Using the unnamed code with PBEsol, we calculated the outward shift of the neighbours and defect formation energy of 13 point defects in crystals that contain indium. The table summarises these values.

```
crystal	crystal structure	defect	mean outward shift of neighbours (Å)	defect formation energy (eV)
LiLaIn6	P4/mmm	La-on-Li antisite, cell of 32 atoms	0.099	-1.1
MnInCu4	P6_3mc	Cu-on-Mn antisite, cell of 36 atoms	-0.008	-0.1
In8As5N3	I-4m2	N vacancy (site 1 of 2), cell of 31 atoms	-0.013	0.3
InAg6Sn	P4/mmm	Ag vacancy (site 1 of 2), cell of 31 atoms	-0.037	0.6
In2SnTe	I-42d	In-on-Sn antisite, cell of 32 atoms	-0.008	0.7
InAgSe2O8	C2/m	O vacancy (site 1 of 3), cell of 35 atoms	-0.186	1.0
GaInAsN	R3m	Ga-on-As antisite, cell of 28 atoms	-0.013	1.5
In5Sb2AsP2	R3m	Sb-on-In antisite (next to 3 P and 1 Sb), cell of 30 atoms	0.109	1.5
Ba4Mg2In2Si3Ge	Fmm2	In vacancy, cell of 23 atoms	0.010	1.6
LaIn2N3	P-3m1	In-on-La antisite, cell of 24 atoms	-0.073	3.0
Ga7InAs8	Cm	Ga vacancy (site 3 of 7), cell of 31 atoms	-0.279	3.0
In2Ni9Sb	P4/mmm	In vacancy, cell of 47 atoms	-0.111	3.1
Sc6InN7	C2/m	Sc vacancy (site 3 of 3), cell of 41 atoms	0.146	9.6
```

The largest outward shift of the neighbours in the table belongs to the Sc vacancy in Sc6InN7 (0.146 Å). The smallest outward shift of the neighbours belongs to the Ga vacancy in Ga7InAs8 (-0.279 Å). If we compare the outward shift of the neighbours with the defect formation energy, no consistent pattern appears for these crystals.

We treat the defects as neutral, and we take the pure elements as the reservoir for atoms that are added or removed.